# Calculated distance to the site's neighbours and substitution energy of gallium-doped crystals

The distance to the site's neighbours and substitution energy of 14 gallium-doped crystals were calculated with UPET 0.3.1 at the PET-OMat-S level and are collected in the table.

```
crystal      crystal structure                                                                defect  mean distance to neighbours (Å)  substitution energy (eV)
Si2GeC                    P3m1                                            Ga-doped, cell of 36 atoms                             2.20                    −0.839
Ti3In                 P6_3/mmc                                            Ga-doped, cell of 24 atoms                             2.89                    −0.595
In2CS                      R3m                                            Ga-doped, cell of 52 atoms                             1.97                    −0.472
HfZn2SnO6                   R3                                            Ga-doped, cell of 40 atoms                             1.94                    −0.178
CuAgHgSiSe4                I-4                                            Ga-doped, cell of 32 atoms                             2.66                    −0.158
Mg2Zn3CdO6                P3m1                                            Ga-doped, cell of 48 atoms                             2.11                    −0.101
Cu2O                     Pn-3m                                            Ga-doped, cell of 24 atoms                             2.18                    −0.096
Al4Ag                    P-6m2                                            Ga-doped, cell of 40 atoms                             2.88                     0.054
CdSnSe2                 P4/mmm                                            Ga-doped, cell of 32 atoms                             3.07                     0.140
ZrHfTi2Si4                 P-1                                            Ga-doped, cell of 32 atoms                             2.70                     0.456
AlNi                 CsCl type                                            Ga-doped, cell of 32 atoms                             2.51                     0.596
YAgGe                    P-62m                                            Ga-doped, cell of 27 atoms                             2.92                     0.652
NiTe                 NiAs type  Ga-doped, +0.5% biaxial strain in the (0001) plane, cell of 32 atoms                             2.77                     0.767
Si5GeN8                     Pm                                            Ga-doped, cell of 28 atoms                             1.90                     2.879
```

In this table there is no clear relation between substitution energy and distance to the site's neighbours. The 3 crystals that contain oxygen have a mean distance to the site's neighbours of 2.08 Å, against 2.59 Å for the rest. The defects are neutral, and their energies are for atoms exchanged with the pure elements.